### Calculated maximum atomic spin moment and degree of spin polarisation near the Fermi level for crystals of space group P6_3/mmc

Collected here are 15 crystals of space group P6_3/mmc together with their maximum atomic spin moment and degree of spin polarisation near the Fermi level, as calculated in FLEUR with PBE. The geometries were taken from an earlier relaxation with PBEsol, a method different from the one used here. The mean atomic mass listed here follows from the formula and is not an outcome of the calculations.

| crystal | max. spin moment of an atom (μB) | mean atomic mass (u) | degree of spin polarisation (%) |
|---|---|---|---|
| Co3Ru | 0.970 | 69 | 25.8 |
| Nb2VC | 1.310 | 62 | 8.2 |
| Zr2VN | 1.184 | 62 | 28.2 |
| NiO | 1.016 | 37 | 12.4 |
| MnAs | 3.104 | 65 | 21.0 |
| LiTi2 | 0.446 | 34 | 1.9 |
| Co | 1.673 | 59 | 64.7 |
| NiAgO2 | 0.704 | 50 | 71.0 |
| Fe3Sn | 2.245 | 72 | 5.1 |
| CsTiBr3 | 0.933 | 84 | 86.7 |
| Zr2VC | 1.142 | 61 | 42.4 |
| NiAuO2 | 0.805 | 72 | 74.5 |
| Fe2Ge | 2.303 | 61 | 36.4 |
| MnCoGe | 2.446 | 62 | 6.3 |
| GaCo3 | 1.339 | 62 | 77.3 |

Among these crystals, LiTi2 has the lowest degree of spin polarisation near the Fermi level, 1.9 %, and CsTiBr3 the highest, 86.7 %. The degree of spin polarisation near the Fermi level does not follow the maximum atomic spin moment in any clear way here.